Results for crystals of two elements: mean nearest-neighbour distance, formation energy and minimum direct gap

Calculations with LDA in GPAW gave the mean nearest-neighbour distance, formation energy and minimum direct gap listed here for 11 crystals of two elements.

\begin{tabular}{lrrrr}
\hline
crystal & structure & mean nearest-neighbour distance (Å) & formation energy (eV/atom) & minimum direct gap (eV) \\
\hline
CaC2 & P-1 & 1.6768 & 0.10 & 2.29 \\
SnC7 & P-43m & 1.6907 & 1.30 & 1.44 \\
AlN & wurtzite & 1.8800 & -1.69 & 4.41 \\
ZnO & rock salt & 2.1026 & -1.59 & 2.73 \\
SiSe2 & P2\_1/c & 2.2748 & -0.39 & 1.99 \\
Si2Ge & P3m1 & 2.3649 & 0.02 & 1.01 \\
SiGe & Pmma & 2.3699 & 0.01 & 0.47 \\
SiGe & P-3m1 & 2.3803 & 0.03 & 0.61 \\
SiGe2 & Pmn2\_1 & 2.3925 & 0.02 & 0.45 \\
SiGe3 & P3m1 & 2.4038 & 0.02 & 0.24 \\
Ca2Pb & antifluorite & 3.2121 & -0.62 & 0.67 \\
\hline
\end{tabular}

For mean nearest-neighbour distance, the extremes were Ca2Pb at 3.2121 Å and CaC2 at 1.6768 Å. On the whole, the mean nearest-neighbour distance fell as the minimum direct gap rose, though not in every case. One exception was AlN: its minimum direct gap was larger than that of CaC2 (4.41 eV against 2.29 eV), yet its mean nearest-neighbour distance was larger (1.8800 Å against 1.6768 Å). The tendency also failed for ZnO and SnC7. Here ZnO was the crystal with the larger minimum direct gap, 2.73 eV compared with 1.44 eV, and still its mean nearest-neighbour distance was larger than that of SnC7: 2.1026 Å against 1.6907 Å.